Volume per atom and minimum direct gap of crystals of space group R-3m

This entry covers 13 crystals of space group R-3m. Their volume per atom and minimum direct gap come from SCAN calculations run in VASP. Keep in mind that the mean atomic mass comes straight from the formula, not from the calculations.

<table>
<tr><th>crystal</th><th>volume per atom (Å³)</th><th>mean atomic mass (u)</th><th>minimum direct gap (eV)</th></tr>
<tr><td>Pb2TeS</td><td>30.1</td><td>143.51</td><td>0.8</td></tr>
<tr><td>RbBiSe2</td><td>32.1</td><td>113.10</td><td>1.6</td></tr>
<tr><td>Cs2O</td><td>33.9</td><td>93.94</td><td>1.8</td></tr>
<tr><td>RbBiO2</td><td>18.5</td><td>81.61</td><td>1.8</td></tr>
<tr><td>MgHfN2</td><td>11.0</td><td>57.70</td><td>2.7</td></tr>
<tr><td>GaInN2</td><td>11.0</td><td>53.14</td><td>1.1</td></tr>
<tr><td>NaYS2</td><td>22.4</td><td>44.00</td><td>3.5</td></tr>
<tr><td>K4ZnP2</td><td>33.8</td><td>40.53</td><td>1.4</td></tr>
<tr><td>NaInF4</td><td>12.5</td><td>35.63</td><td>5.1</td></tr>
<tr><td>LiRhO2</td><td>9.3</td><td>35.46</td><td>2.1</td></tr>
<tr><td>Sc3GaN4</td><td>10.9</td><td>32.58</td><td>1.9</td></tr>
<tr><td>GaAlN2</td><td>8.8</td><td>31.18</td><td>3.5</td></tr>
<tr><td>NaScF4</td><td>11.9</td><td>23.99</td><td>6.9</td></tr>
</table>

- Of all the crystals listed, NaScF4 comes out with the largest minimum direct gap (6.9 eV), while Pb2TeS has the smallest (0.8 eV).
- The mean atomic mass mostly falls as the minimum direct gap rises.
- It does not hold for NaYS2 and Sc3GaN4. Here the crystal with the larger minimum direct gap, NaYS2 (3.5 eV against 1.9 eV), is also the one whose mean atomic mass is higher (44.00 u against 32.58 u).
- On average, the minimum direct gap comes to 5.2 eV for the 3 crystals that contain sodium and to 1.9 eV for the remaining ones.